**Table of elastic constants C11 for crystals of space group P3m1**

We calculated the elastic constants C11 of 9 crystals of space group P3m1. The method was revPBE, and the program was SIESTA. The results are in the table. Unlike the other columns, the mean atomic mass was not computed. It was derived from the formula.

<table>
<tr><th>crystal</th><th>C11 (GPa)</th><th>mean atomic mass (u)</th></tr>
<tr><td>GaInSb2</td><td>67.20</td><td>107</td></tr>
<tr><td>MgCd3Se4</td><td>61.46</td><td>85</td></tr>
<tr><td>MgCd3Te4</td><td>45.85</td><td>109</td></tr>
<tr><td>WMoN2</td><td>328.62</td><td>77</td></tr>
<tr><td>ZnSiN2</td><td>282.10</td><td>30</td></tr>
<tr><td>Al3As2P</td><td>134.50</td><td>44</td></tr>
<tr><td>YAlN2</td><td>190.77</td><td>36</td></tr>
<tr><td>Al3P2N</td><td>153.35</td><td>26</td></tr>
<tr><td>Pb2SeS</td><td>57.62</td><td>131</td></tr>
</table>

Of all the crystals, WMoN2 reached the highest elastic constant C11: 328.62 GPa. MgCd3Te4 had the lowest elastic constant C11: 45.85 GPa. Mean atomic mass and elastic constant C11 tended to move in opposite directions. A higher mean atomic mass usually came with a lower elastic constant C11. An exception appeared with WMoN2. Its mean atomic mass of 77 u exceeded the 26 u of Al3P2N. Its elastic constant C11 of 328.62 GPa was nonetheless higher than that of Al3P2N, which was 153.35 GPa. The mean elastic constant C11 was 238.71 GPa for the 4 crystals that contain nitrogen. It was 73.33 GPa for all other crystals.